We calculate the density of states near the Fermi level and maximum atomic spin moment of 10 films with (100) faces with r2SCAN, using the unnamed code, and collect the results in the table below. Before these calculations, another method, PBE, relaxed the structures.

```
crystal              crystal structure                     film  DOS within 0.2 eV of the Fermi level (states/eV per atom)  max. spin moment of an atom (μB)
TiNbO4(100)                    P-42_1m                    4.8 Å                                                        0.3                              0.36
Co3PdIr3Si3Ge2(100)                  –  14 Å, Pd at the surface                                                        0.3                              1.61
VO2(100)                      P4_2/mnm                   13.7 Å                                                        0.4                              1.06
FeCo(100)                         Cmmm                    8.5 Å                                                        0.5                              3.20
VTeO(100)                         Cmmm                   12.8 Å                                                        0.5                              1.64
TiFeB2(100)                     Pmn2_1                    6.0 Å                                                        0.6                              1.94
Co2Si(100)                        Pnma                    9.8 Å                                                        0.6                              1.74
Co2Cu(100)                      I4/mmm                    6.4 Å                                                        0.7                              2.07
AlFe6AsN2(100)                   I-42m                   10.4 Å                                                        0.7                              2.37
Fe2CoNi(100)                      Imm2                    7.4 Å                                                        0.9                              3.11
```

You can see a tendency for the maximum atomic spin moment to be larger where the density of states near the Fermi level is higher. Co2Cu(100) and FeCo(100) go against the tendency. The density of states near the Fermi level of Co2Cu(100) is higher (0.7 states/eV per atom, compared with 0.5 states/eV per atom), and still its maximum atomic spin moment is smaller: 2.07 μB compared with 3.20 μB. Split the table into the 3 crystals that contain oxygen and the rest. The mean density of states near the Fermi level is 0.4 states/eV per atom in the first group and 0.6 states/eV per atom in the second.